For 8 crystals that contain aluminium, net spin moments per atom were calculated with BLYP in SIESTA and are given in the table. Before these calculations, the structures had been relaxed with PBEsol. The mean atomic mass was not calculated but followed from the formula.

```json
[
  {"crystal": "La2AlFeO6", "structure": "I4/m", "mean atomic mass (u)": 45.66, "net moment per atom (μB)": 0.49},
  {"crystal": "V2Zn5Al", "structure": "C222", "mean atomic mass (u)": 56.97, "net moment per atom (μB)": 0.58},
  {"crystal": "Al3CoPtRu", "structure": "P4mm", "mean atomic mass (u)": 72.67, "net moment per atom (μB)": 0.04},
  {"crystal": "MnAl", "structure": "CsCl type", "mean atomic mass (u)": 40.96, "net moment per atom (μB)": 0.91},
  {"crystal": "Al5CoNi4", "structure": "Cmmm", "mean atomic mass (u)": 42.86, "net moment per atom (μB)": 0.03},
  {"crystal": "Al3Co4", "structure": "I4/mmm", "mean atomic mass (u)": 45.24, "net moment per atom (μB)": 0.65},
  {"crystal": "TiAlO3", "structure": "R3c", "mean atomic mass (u)": 24.57, "net moment per atom (μB)": 0.20},
  {"crystal": "Al3Fe4", "structure": "I4/mmm", "mean atomic mass (u)": 43.48, "net moment per atom (μB)": 1.10}
]
```

In net spin moment per atom, the table spanned 0.03 μB (Al5CoNi4) to 1.10 μB (Al3Fe4). Across these crystals, the net spin moment per atom showed no clear dependence on the mean atomic mass. Crystals that contain cobalt, 3 in all, averaged 0.24 μB in net spin moment per atom, against 0.66 μB for the remaining ones. Although Al5CoNi4 and Al3Fe4 were close in mean atomic mass (42.86 u, 43.48 u), their net spin moment per atom was not: 0.03 μB for Al5CoNi4, 1.10 μB for Al3Fe4.